The table summarizes PBEsol results from VASP for the minimum direct gaps of 10 crystals of space group C2/m that contain oxygen. The geometries were taken from an earlier relaxation carried out with PBE. Unlike the other columns, the mean atomic mass comes from the formula alone rather than from the calculations.

```
crystal     minimum direct gap (eV)  mean atomic mass (u)
MgSiO3                         4.64                    20
Sr2MgB2O6                      4.43                    29
Sr4TaAlO8                      3.15                    49
TiO2                           2.85                    27
Sr2TiSnO6                      2.79                    44
Mg2Ti3O8                       2.58                    25
Sr4ScNbO8                      2.30                    44
GaBiO3                         1.74                    65
Lu4ZrSe4O4                     0.66                    90
Pb6Te5O                        0.59                   158
```

At one end of the range sits MgSiO3, with a minimum direct gap of 4.64 eV. At the other end is Pb6Te5O, with 0.59 eV. Broadly, crystals with a larger minimum direct gap tend to have a lower mean atomic mass. Not every crystal follows this pattern. Compare Sr4TaAlO8 and Mg2Ti3O8, whose minimum direct gap values are 3.15 eV and 2.58 eV, respectively. Although the minimum direct gap of Sr4TaAlO8 is larger, its mean atomic mass (49 u) is higher than that of Mg2Ti3O8 (25 u). Splitting the table helps here: the 3 crystals that contain magnesium average 3.88 eV in minimum direct gap, the remaining ones 2.01 eV.